In this exercise we look at 7 films with (001) faces. Their mean nearest-neighbour distance and surface energy were calculated with SevenNet-0, using SevenNet, and are listed in the table.

| crystal | crystal structure | film | mean nearest-neighbour distance (Å) | surface energy (J/m²) |
|---|---|---|---|---|
| Hf3C2N(001) | Immm | 19.4 Å | 2.2650 | 3.2 |
| SrSi2(001) | P4_132 | 9.7 Å | 2.6607 | 0.5 |
| CoIr2(001) | C2/c | 10.8 Å | 2.6006 | 2.2 |
| LaTe(001) | rock salt | 6.4 Å | 3.2124 | 0.2 |
| LuNi4As2(001) | P4_2/mnm | 7.4 Å | 2.4192 | 1.4 |
| Mn2AlSb(001) | P2_1 | 4.9 Å | 2.5170 | 0.8 |
| Mg2ZnO3(001) | Immm | 4.5 Å | 2.0899 | 2.2 |

A larger mean nearest-neighbour distance mostly goes with a lower surface energy in this table. The tendency does not hold for CoIr2(001) and LuNi4As2(001): CoIr2(001) has the larger mean nearest-neighbour distance, 2.6006 Å against 2.4192 Å, but a higher surface energy, 2.2 J/m² against 1.4 J/m². Of all the crystals listed, LaTe(001) has the largest mean nearest-neighbour distance (3.2124 Å) and Mg2ZnO3(001) the smallest (2.0899 Å).